With CP2K, the densities of states at the Fermi level were computed at the PBE level for 6 crystals that contain tellurium, which are collected in the following table. These calculations were performed on structures that had already been relaxed at the rVV10 level. The column for the mean atomic mass is derived from the chemical formula of each crystal.

| crystal | DOS at the Fermi level (states/eV per atom) | mean atomic mass (u) |
|---|---|---|
| NbMoTe4 (P-6m2) | 0.580 | 117 |
| TaMoTe4 (P-6m2) | 0.567 | 131 |
| IrTe2 (CdI2 type) | 0.706 | 149 |
| ScInGe2Te5 (P3m1) | 0.131 | 105 |
| CrTe2 (CdI2 type) | 0.502 | 102 |
| RhTe2 (CdI2 type) | 0.645 | 119 |

In general, a higher mean atomic mass goes with a higher density of states at the Fermi level in this table, although the relation does not hold for every pair. An exception to this tendency is TaMoTe4: its mean atomic mass is higher than that of NbMoTe4 (131 u against 117 u), yet its density of states at the Fermi level is lower (0.567 states/eV per atom against 0.580 states/eV per atom). The highest density of states at the Fermi level in the table is found for IrTe2 (0.706 states/eV per atom), the lowest for ScInGe2Te5 (0.131 states/eV per atom).